# Data set on cobalt-doped crystals: change in volume per atom, distance to the site's neighbours, substitution energy and gap between filled and empty levels

The table below lists the change in volume per atom, distance to the site's neighbours, substitution energy and gap between filled and empty levels of 14 cobalt-doped crystals, as calculated with r2SCAN+rVV10 in the unnamed plane-wave code.

| crystal | crystal structure | defect | change in volume (%) | mean distance to neighbours (Å) | substitution energy (eV) | gap between filled and empty levels (eV) |
|---|---|---|---|---|---|---|
| GeO2 | P4_12_12 | Co-doped, cell of 24 atoms | 0.954 | 1.779 | 3.512 | 1.468 |
| YCuO2 | R-3m | Co-doped, cell of 28 atoms | 0.123 | 1.797 | 0.263 | 2.272 |
| NiO2 | CdI2 type | Co-doped, cell of 54 atoms | -0.018 | 1.856 | -0.396 | 0.781 |
| SiN2 | Pa-3 | Co-doped, cell of 48 atoms | 0.354 | 1.917 | 3.172 | 0.583 |
| Mg2Al3GaO8 | R-3m | Co-doped, cell of 28 atoms | -0.048 | 1.934 | 4.960 | 2.443 |
| SrTiO3 | I4/mcm | Co-doped, cell of 40 atoms | -0.371 | 1.946 | 8.194 | 0.000 |
| ZnAl2O4 | spinel | Co-doped, cell of 28 atoms | 0.132 | 1.948 | 1.258 | 2.445 |
| LaAlO3 | R-3c | Co-doped, cell of 40 atoms | 1.195 | 1.964 | 6.012 | 0.896 |
| ZnO | wurtzite | Co-doped, cell of 48 atoms | 0.005 | 1.970 | 1.191 | 0.050 |
| GaP | zinc blende | Co-doped, cell of 54 atoms | -0.625 | 2.257 | 1.643 | 0.000 |
| Si | Cmcm | Co-doped, cell of 60 atoms | -0.454 | 2.271 | 2.232 | 0.273 |
| SnS2 | CdI2 type | Co-doped, cell of 27 atoms | -5.344 | 2.307 | 1.286 | 0.000 |
| WSi2 | P6_222 | Co-doped, cell of 27 atoms | -0.039 | 2.551 | 0.441 | 0.000 |
| HgTe | zinc blende | Co-doped, cell of 32 atoms | -1.933 | 2.583 | 0.431 | 0.000 |

Of the crystals listed, Co-doped LaAlO3 has the largest change in volume per atom, 1.195 %, and Co-doped SnS2 has the smallest change in volume per atom, -5.344 %. The changes in volume per atom roughly follow the gaps between filled and empty levels, with the larger changes in volume per atom found mostly among the crystals of larger gap between filled and empty levels. A counterexample is Co-doped Mg2Al3GaO8, whose gap between filled and empty levels (2.443 eV) is larger than that of Co-doped SiN2 (0.583 eV) but whose change in volume per atom (-0.048 %) is smaller than the value for Co-doped SiN2 (0.354 %). Similarly, the results for Co-doped ZnAl2O4 and Co-doped LaAlO3 do not fit the tendency. With 2.445 eV and 0.896 eV, respectively, the gap between filled and empty levels is larger for Co-doped ZnAl2O4, but the change in volume per atom of Co-doped ZnAl2O4, 0.132 %, is smaller than that of Co-doped LaAlO3, 1.195 %.

All defects are taken as neutral. Their energies are given for exchange of atoms with the pure elements.